The volume per atom, Young's modulus and longitudinal speed of sound of 10 crystals that contain zirconium were calculated with PET-OMat-S, using UPET 0.3.1, and are collected in the table.

```
crystal             volume per atom (Å³)  Young's modulus (GPa)  longitudinal speed of sound (km/s)
ZrTi2NbB8 (Cmmm)                   9.209                    521                                10.0
Zr2TaNbC2N2 (Pm)                  11.811                    372                                 7.1
ZrTa2Si6 (C222)                   15.308                    282                                 6.5
Zr2VW3Si3 (Amm2)                  16.068                    251                                 5.7
Zr2HfNbW4Si8 (Pm)                 15.594                    230                                 5.7
BaSrZr2O6 (Fm-3m)                 14.871                    226                                 6.9
ZrFe3Mo3Ge6 (Cmm2)                15.507                    214                                 5.8
Zr4Ta2NiGe2 (Amm2)                18.587                    176                                 5.0
ZrTiSi2 (Pmmm)                    16.483                     93                                 5.7
Zr2CuPt (P4/mmm)                  18.102                     75                                 4.1
```

Among the entries, the largest volume per atom belongs to Zr4Ta2NiGe2, at 18.587 Å³, and the smallest to ZrTi2NbB8, at 9.209 Å³. In most cases, the volume per atom is smaller where the longitudinal speed of sound is higher. Zr4Ta2NiGe2 and Zr2CuPt depart from this tendency. Zr4Ta2NiGe2 has the higher longitudinal speed of sound (5.0 km/s against 4.1 km/s), yet its volume per atom (18.587 Å³) is larger than that of Zr2CuPt (18.102 Å³). A mean volume per atom of 12.205 Å³ is found for the 3 crystals that contain niobium, against 16.418 Å³ for the rest.